# Computed surface energy and mean nearest-neighbour distance for films that contain cadmium

The table lists 13 films that contain cadmium with their surface energy and mean nearest-neighbour distance. All values come from SevenNet-l3i5 calculations run in SevenNet 0.13.0.

| crystal | crystal structure | film | surface energy (J/m²) | mean nearest-neighbour distance (Å) |
|---|---|---|---|---|
| AlInCdO4(11-20) | R3m | 8.3 Å | 0.79 | 1.9868 |
| Ca3CdO4(110) | P4/mmm | 4.8 Å | 0.59 | 2.3274 |
| CdHgTeSe(11-20) | P3m1 | 6.8 Å | 0.12 | 2.6898 |
| CdPtPb(100) | P4/nmm | 11.8 Å | 0.46 | 2.8037 |
| Mg3Cd3Te2SeS3(10-10) | P31m | 13.0 Å | 0.26 | 2.5324 |
| Cd3Te2Se(010) | Imm2 | 13.5 Å | 0.18 | 2.7337 |
| Cd4Se3S(010) | Cm | 10.8 Å | 0.25 | 2.5935 |
| CdSb(010) | Pbca | 4.1 Å | 0.21 | 2.8694 |
| Cd2SiSnP4(100) | I-4 | 11.5 Å | 0.65 | 2.3711 |
| Cd5Se2S3(11-20) | R3m | 6.3 Å | 0.33 | 2.5374 |
| Cd2SnF6(100) | I4/mmm | 4.0 Å | 0.25 | 2.2210 |
| HgCdTe2(11-20) | P3m1 | 6.9 Å | 0.11 | 2.8213 |
| CdSe(110) | zinc blende | 8.8 Å | 0.27 | 2.6302 |

AlInCdO4(11-20) has the highest surface energy here, 0.79 J/m². HgCdTe2(11-20) has the lowest, 0.11 J/m². Now compare the surface energy with the mean nearest-neighbour distance. Crystals whose surface energy is higher mostly have a smaller mean nearest-neighbour distance. This is a tendency, not a strict rule. Compare CdPtPb(100) with Cd2SnF6(100). The surface energy is 0.46 J/m² for CdPtPb(100) and 0.25 J/m² for Cd2SnF6(100). The mean nearest-neighbour distance is 2.8037 Å for CdPtPb(100) and 2.2210 Å for Cd2SnF6(100). So here the trend breaks, since the mean nearest-neighbour distance of CdPtPb(100) is larger. Look at the 4 crystals that contain tellurium. On average their surface energy is 0.17 J/m². For the rest it is 0.42 J/m².